Summary of ionisation energy, electron affinity and minimum direct gap for films that contain oxygen

Below are the ionisation energy, electron affinity and minimum direct gap of 8 films that contain oxygen. All values were calculated with HSE06@PBE in GPAW 26.7.0. Before these calculations, the crystal structures were relaxed with PBE.

| crystal | crystal structure | film | ionisation energy (eV) | electron affinity (eV) | minimum direct gap (eV) |
|---|---|---|---|---|---|
| Zn2CdO3(110) | – | 10 Å, Cd at the surface | 6.6 | 4.82 | 1.8 |
| ZnCdO2(11-20) | P3m1 | 3.4 Å | 7.2 | 4.27 | 2.9 |
| Ag2O3(010) | Fdd2 | 13.0 Å | 7.9 | 6.68 | 1.4 |
| PbSbAsO6(11-20) | P312 | 5.2 Å | 8.0 | 3.63 | 4.4 |
| AgIO4(110) | I-42m | 11.1 Å | 8.1 | 5.93 | 2.5 |
| ZrO2(100) | Pca2_1 | 13.3 Å | 8.4 | 2.94 | 5.5 |
| Ga2O3(10-11) | R-3c | 4.2 Å | 8.4 | 4.59 | 3.9 |
| SnO2(100) | Pbcn | 9.6 Å | 9.3 | 6.79 | 2.6 |

As a tendency, crystals with a larger electron affinity showed a smaller minimum direct gap. SnO2(100) and Zn2CdO3(110) went against this. SnO2(100) had the larger electron affinity, 6.79 eV against 4.82 eV, but its minimum direct gap, 2.6 eV, was larger than the 1.8 eV of Zn2CdO3(110). For minimum direct gap, the extremes were ZrO2(100) at 5.5 eV and Ag2O3(010) at 1.4 eV.